## Calculated density of states near the Fermi level and net spin moment per atom across crystals of space group R-3m that contain platinum

Covered here: 12 crystals of space group R-3m that contain platinum, each with its density of states near the Fermi level and net spin moment per atom as calculated by r2SCAN in VASP 6.6.1. Geometries come from an earlier relaxation with PBEsol.

| crystal | DOS within 0.2 eV of the Fermi level (states/eV per atom) | net moment per atom (μB) |
|---|---|---|
| CoCu4Pt | 0.4 | 0.3 |
| MnGa2Pt4Re | 0.5 | 0.8 |
| Hf2FePt3 | 0.5 | 0.4 |
| MnAl2Pt4Ir | 0.5 | 0.5 |
| NiPt | 0.6 | 0.5 |
| MnAl2Pt4Ru | 0.7 | 0.6 |
| Nb2FePt3 | 0.7 | 0.7 |
| MnNi2Pt | 0.8 | 1.3 |
| CoPt | 0.9 | 1.1 |
| FeNi2Pt | 1.0 | 1.2 |
| CoNi2Pt | 1.1 | 0.9 |
| CoNiPt4Ru2 | 1.1 | 0.6 |

Across the table, net spin moment per atom mostly increases along with density of states near the Fermi level, so a higher density of states near the Fermi level tends to mean a larger net spin moment per atom. For CoNiPt4Ru2 (density of states near the Fermi level 1.1 states/eV per atom, net spin moment per atom 0.6 μB) and MnNi2Pt (density of states near the Fermi level 0.8 states/eV per atom, net spin moment per atom 1.3 μB), the tendency fails: the higher density of states near the Fermi level belongs to CoNiPt4Ru2, yet its net spin moment per atom is smaller.